### Effective electron mass and band gap across a set of crystals of two elements

For this exercise we calculated the effective electron mass and band gap of 9 crystals of two elements with r2SCAN, using VASP 6.6.1, and collected the results in the table. The structures used here were not relaxed with the same method: they had been relaxed with PBE+D3(BJ) beforehand. Unlike the other values, the mean atomic mass needs no calculation beyond the formula.

| crystal | structure | electron mass (mₑ) | mean atomic mass (u) | band gap (eV) |
|---|---|---|---|---|
| CaCl2 | R-3m | 0.887 | 36.99 | 5.76 |
| MgO | rock salt | 0.363 | 20.15 | 5.63 |
| CdCl2 | R-3m | 0.383 | 61.10 | 4.09 |
| HgS | P3_221 | 0.559 | 116.33 | 1.48 |
| WS2 | P6_3/mmc | 0.492 | 82.65 | 1.00 |
| MoS2 | R3m | 0.605 | 53.36 | 0.87 |
| MoSe2 | R3m | 0.568 | 84.63 | 0.85 |
| MoSe2 | P6_3/mmc | 0.524 | 84.63 | 0.84 |
| SnSe2 | CdI2 type | 0.274 | 92.22 | 0.60 |

Crystals with a larger band gap mostly have a lower mean atomic mass, although this is a tendency rather than a strict rule. The tendency does not hold for HgS and MoSe2 (R3m). The band gap of HgS is larger, 1.48 eV against 0.85 eV, but its mean atomic mass, 116.33 u, is higher than that of MoSe2 (R3m), 84.63 u. The band gap is largest for CaCl2, at 5.76 eV, and smallest for SnSe2, at 0.60 eV. Averaged over the 3 crystals that contain selenium, the band gap is 0.76 eV. For the remaining crystals the average is 3.14 eV.